### Crystals that contain silver: calculated net spin moment per atom and Fermi velocity

This table gives the net spin moment per atom and Fermi velocity for 12 crystals that contain silver. The values come from calculations with LAK, done in VASP. Before these calculations, the structures were relaxed with PBE.

| crystal | structure | net moment per atom (μB) | mean Fermi velocity (×10⁵ m/s) |
|---|---|---|---|
| MnCdNiAg | P4mm | 1.167 | 4.8 |
| CoAgW2 | Pmmm | 0.413 | 4.2 |
| MnAlNiAg | P4mm | 0.859 | 4.0 |
| Co2CuAg | P3m1 | 0.932 | 5.1 |
| Ni3Ag | Fm-3m | 0.483 | 2.8 |
| MnGaNiAg | P4mm | 0.874 | 4.4 |
| CoAg | R-3m | 0.910 | 6.0 |
| CoAg | P-3m1 | 0.969 | 5.0 |
| TiAlCoAg | P4mm | 0.360 | 3.5 |
| VAg3 | Cu3Au type | 0.961 | 4.4 |
| MnInNiAg | P4mm | 1.031 | 5.4 |
| CoAgO2 | P4/mmm | 0.800 | 4.7 |

The net spin moment per atom is largest for MnCdNiAg, with 1.167 μB. It is smallest for TiAlCoAg, with 0.360 μB. The Fermi velocity and the net spin moment per atom tend to rise together. Where the Fermi velocity is higher, the net spin moment per atom is mostly larger too. Compare CoAg (R-3m) with MnCdNiAg. The Fermi velocity is higher for CoAg (R-3m) (6.0 ×10⁵ m/s) than for MnCdNiAg (4.8 ×10⁵ m/s). Still, the net spin moment per atom of CoAg (R-3m) is smaller, at 0.910 μB against 1.167 μB. The 4 crystals that contain manganese have a mean net spin moment per atom of 0.983 μB. For the others, the mean is 0.729 μB.